Using UPET and PET-OMat-S, we calculated the shear modulus, bulk modulus and longitudinal speed of sound of 15 crystals of space group Imm2, and the table that follows lists them for each crystal.

```
crystal     shear modulus (GPa)  bulk modulus (GPa)  longitudinal speed of sound (km/s)
Hf3Nb2C2N3                146.0              259.29                               6.373
Hf2NbCN2                  146.0              253.18                               6.220
ZrHf2TiVN5                 98.1              241.64                               6.297
Ta2AsP                    105.4              190.16                               5.339
CoNiCu2                    66.9              170.61                               5.371
TaVAsP                     92.4              162.34                               5.648
Be4CdSe4S                  40.8               68.69                               5.307
Si3Ge7                     48.4               65.25                               5.470
MnFeNi2                    92.9               59.17                               4.617
Au2GeSe3                   13.9               53.99                               3.123
Ge2Pb5C3                   25.7               53.66                               3.242
Ga3SbAs2                   35.0               53.38                               4.403
GaIn4As5                   26.9               50.13                               4.037
Ga2InSbAs2                 28.1               49.41                               4.064
HgPb2Te3                   10.6               18.18                               2.017
```

On the whole, the longitudinal speed of sound rises along with the shear modulus: where the shear modulus is higher, the longitudinal speed of sound is usually higher too. You can see an exception in Ta2AsP and TaVAsP: Ta2AsP has the higher shear modulus of the two, 105.4 GPa compared with 92.4 GPa, and still its longitudinal speed of sound (5.339 km/s) is lower than that of TaVAsP (5.648 km/s). The longitudinal speed of sound is highest for Hf3Nb2C2N3, at 6.373 km/s, and lowest for HgPb2Te3, at 2.017 km/s.